The table lists 10 sheets that contain platinum with their ionisation energy, minimum direct gap and electron affinity. We calculated these values with HSE06@PBE, using GPAW 26.7.0. Before computing these properties, we relaxed each structure with PBE+D3(BJ).

```
crystal                               form  ionisation energy (eV)  minimum direct gap (eV)  electron affinity (eV)
HfPtS4                            2 layers                    6.55                    1.990                    4.91
Hf4PtSe2S8                    single layer                    6.32                    1.780                    4.71
PtSnS4                            3 layers                    6.53                    2.110                    4.68
PtTe2                         single layer                    4.91                    1.614                    3.94
PtS2                   parallel, S over Pt                    6.49                    2.257                    4.51
HfPt2Se6                      single layer                    5.53                    1.601                    4.30
HfPtSe4                       single layer                    5.54                    1.465                    4.32
PtSe2                 parallel, Se over Pt                    5.39                    1.696                    4.36
PdPtCl4                           2 layers                    7.39                    2.499                    4.95
PtO2        turned 180°, O over a deeper O                    8.17                    3.582                    5.13
```

A higher ionisation energy usually goes with a larger minimum direct gap in this set. The trend does not hold for HfPtS4 and PtS2. HfPtS4 has an ionisation energy of 6.55 eV, which is higher than the 6.49 eV of PtS2. Its minimum direct gap of 1.990 eV is still smaller than the 2.257 eV of PtS2. The mean minimum direct gap is 1.635 eV over the 4 crystals that contain selenium. It is 2.342 eV over the remaining crystals. Among these crystals, the minimum direct gap is largest for PtO2 (3.582 eV). It is smallest for HfPtSe4 (1.465 eV).